Electron affinity and mean nearest-neighbour distance of films that contain arsenic

Here you find 16 films that contain arsenic with their electron affinity and mean nearest-neighbour distance, all calculated with r2SCAN using the unnamed code.

```
crystal             crystal structure                    film  electron affinity (eV)  mean nearest-neighbour distance (Å)
AlInBAs3(100)                    Imm2                   7.6 Å                     4.4                                2.300
Ga5Sb3As2(100)                   Imm2                   4.2 Å                     3.8                                2.485
InAs(10-10)                  wurtzite                   3.7 Å                     3.6                                2.599
GaIn2AsP2(010)                     Cc                  18.5 Å                     4.0                                2.439
AlGaBAs3(11-20)                  P3m1                   5.8 Å                     4.2                                2.205
Al6SbAs3P2(010)                    Cm                  18.2 Å                     3.7                                2.407
In2AsP(110)                         –  8 Å, As at the surface                     3.8                                2.556
LaAs2(001)                     P2_1/c                  15.2 Å                     3.3                                2.668
AlGa4As5(11-20)                   R3m                   4.0 Å                     3.6                                2.387
Ga4SbAsP2(11-20)                  R3m                  10.2 Å                     4.2                                2.392
ZnInAsSe(11-20)                   R3m                   8.3 Å                     3.9                                2.475
CoAs2O6(11-20)                  P-31m                   7.2 Å                     5.6                                1.801
Al5As3P2(11-20)                   R3m                   4.0 Å                     3.6                                2.337
AlIn4Sb3As2(11-20)                R3m                   4.5 Å                     3.6                                2.630
Rb3As(0001)                  P6_3/mmc                  21.8 Å                     1.7                                3.546
ZnInAsTe(11-20)                   R3m                  10.7 Å                     4.1                                2.526
```

Crystals with a larger mean nearest-neighbour distance mostly have a smaller electron affinity. Compare ZnInAsTe(11-20) with Al5As3P2(11-20): with mean nearest-neighbour distance values of 2.526 Å and 2.337 Å, the mean nearest-neighbour distance of ZnInAsTe(11-20) is larger. Its electron affinity, however, is larger, at 4.1 eV against 3.6 eV.

I also find an exception in Ga5Sb3As2(100) and AlGa4As5(11-20). With a larger mean nearest-neighbour distance than AlGa4As5(11-20) (2.485 Å versus 2.387 Å), Ga5Sb3As2(100) still has a larger electron affinity, 3.8 eV versus 3.6 eV. Of all entries, CoAs2O6(11-20) has the largest electron affinity, at 5.6 eV, and Rb3As(0001) the smallest, at 1.7 eV.